For 17 crystals that contain phosphorus, the table gives the volume per atom and density calculated with PBE in VASP. The column for mean atomic mass is derived from the formula alone.

```
crystal           volume per atom (Å³)  density (g/cm³)  mean atomic mass (u)
GeSnP6 (P4/mmm)                  27.65             2.83                  47.1
GaIn3P2 (P4/mmm)                 26.04             5.06                  79.4
In3P4 (Pm-3m)                    22.96             4.84                  66.9
Ga2P (Fmmm)                      21.66             4.36                  56.8
LiNb3P (Pm-3m)                   20.18             5.21                  63.3
Ge4P3 (Pm-3m)                    19.52             4.66                  54.8
Si5P2 (C2)                       19.13             2.51                  28.9
SbP5 (P-62m)                     19.07             4.01                  46.1
Ge3P4 (P4/mmm)                   18.37             4.41                  48.8
Ga3InP4 (Cmmm)                   18.22             5.10                  56.0
Si2P3 (Pm-3m)                    18.08             2.74                  29.8
Ga2P (I4/mmm)                    17.97             5.25                  56.8
ScAl2P3 (P-4m2)                  16.73             3.17                  32.0
CdP2C (P-4m2)                    16.49             4.69                  46.6
BP2 (P4_2)                       14.58             2.76                  24.3
BP2 (I4/mcm)                     11.61             3.47                  24.3
PC3 (Cu3Au type)                  8.68             3.21                  16.8
```

As a rule, a higher mean atomic mass goes with a higher density in this table, though not in every case. Compared with PC3, Si2P3 has the higher mean atomic mass (29.8 u against 16.8 u), yet its density, at 2.74 g/cm³ against 3.21 g/cm³, is lower.

Although the atoms of Si2P3 are heavier, it is the less dense of the two because they take up more room, with a volume per atom of 18.08 Å³ against 8.68 Å³ for PC3. Since density is the mean atomic mass divided by the volume per atom, this accounts for the difference. The comparison of GeSnP6 with BP2 (I4/mcm) gives one more exception. Here GeSnP6 shows the higher mean atomic mass, 47.1 u against 24.3 u, whereas its density of 2.83 g/cm³ is lower than the value of 3.47 g/cm³ for BP2 (I4/mcm). More room per atom explains why GeSnP6 is less dense than BP2 (I4/mcm) even with heavier atoms. Its volume per atom is 27.65 Å³, compared with 11.61 Å³ for BP2 (I4/mcm), and density is mean atomic mass divided by volume per atom. A mean density of 4.94 g/cm³ is found for the 4 crystals that contain gallium, against 3.73 g/cm³ for the others.